Crystals of space group P4mm: shortest interatomic distance and c/a ratio

For 7 crystals of space group P4mm, the shortest interatomic distance and c/a ratio were computed at the PBEsol level in the unnamed code and are listed here. We did not compute the mean atomic mass. It was obtained from the chemical formula.

```json
[
  {"crystal": "LaPt3Si", "shortest distance (Å)": 2.307, "c/a": 1.33, "mean atomic mass (u)": 150.4},
  {"crystal": "LaWN3", "shortest distance (Å)": 1.830, "c/a": 1.05, "mean atomic mass (u)": 73.0},
  {"crystal": "BiFeO3", "shortest distance (Å)": 1.811, "c/a": 1.30, "mean atomic mass (u)": 62.6},
  {"crystal": "VPbO3", "shortest distance (Å)": 1.660, "c/a": 1.26, "mean atomic mass (u)": 61.2},
  {"crystal": "PbTiO3", "shortest distance (Å)": 1.762, "c/a": 1.10, "mean atomic mass (u)": 60.6},
  {"crystal": "SrZrO3", "shortest distance (Å)": 2.004, "c/a": 1.02, "mean atomic mass (u)": 45.4},
  {"crystal": "KNbO3", "shortest distance (Å)": 1.860, "c/a": 1.02, "mean atomic mass (u)": 36.0}
]
```

There was a general trend in the table for the mean atomic mass to be higher when the c/a ratio was larger. An exception to this was found in VPbO3 compared with LaWN3: 1.26 against 1.05 for the c/a ratio, which is larger for VPbO3, but 61.2 u against 73.0 u for the mean atomic mass, which is lower for VPbO3.